For 11 point defects in crystals that contain sodium, the change in volume per atom and distance to the site's neighbours given below were computed with UPET 0.3.1 at the PET-OMat-S level.

\begin{tabular}{lrrrr}
\hline
crystal & crystal structure & defect & change in volume (\%) & mean distance to neighbours (Å) \\
\hline
NaInSe2 & R-3m & 25\% Ti & -2.4 & 2.665 \\
KNaSe & half-Heusler & 25\% Sr & 2.8 & 3.014 \\
NaH & rock salt & Cd-doped, cell of 32 atoms & -0.5 & 2.249 \\
NaLiTaNbO6 & R3 & Mn-doped, cell of 40 atoms & -0.8 & 2.265 \\
NaNbO3 & R3c & 16.7\% N & 2.1 & 2.050 \\
K2NaCl3 & P-3m1 & Pb-doped, cell of 24 atoms & 3.2 & 3.105 \\
Na3Sn & I4/mmm & Pb-doped, cell of 32 atoms & 0.6 & 3.455 \\
NaLiNb2O6 & R3 & Hf-doped, cell of 40 atoms & 0.6 & 2.034 \\
NaS & P-62m & 16.7\% Cl & 1.8 & 2.848 \\
NaCl & rock salt & Se-doped, cell of 54 atoms & 1.9 & 2.816 \\
Na3BrO & Pm-3m & 14.3\% S & -1.0 & 3.097 \\
\hline
\end{tabular}

The distance to the site's neighbours ranges from 2.034 Å for Hf-doped NaLiNb2O6 to 3.455 Å for Pb-doped Na3Sn. For the crystals listed, the change in volume per atom shows no evident dependence on the distance to the site's neighbours. The distance to the site's neighbours of Pb-doped K2NaCl3 (3.105 Å) is close to that of Na3BrO with 14.3% S (3.097 Å), whereas their change in volume per atom values, 3.2 % and -1.0 %, are distinctly different. Separating the 3 crystals that contain niobium from the rest gives mean distance to the site's neighbours values of 2.116 Å and 2.906 Å, respectively.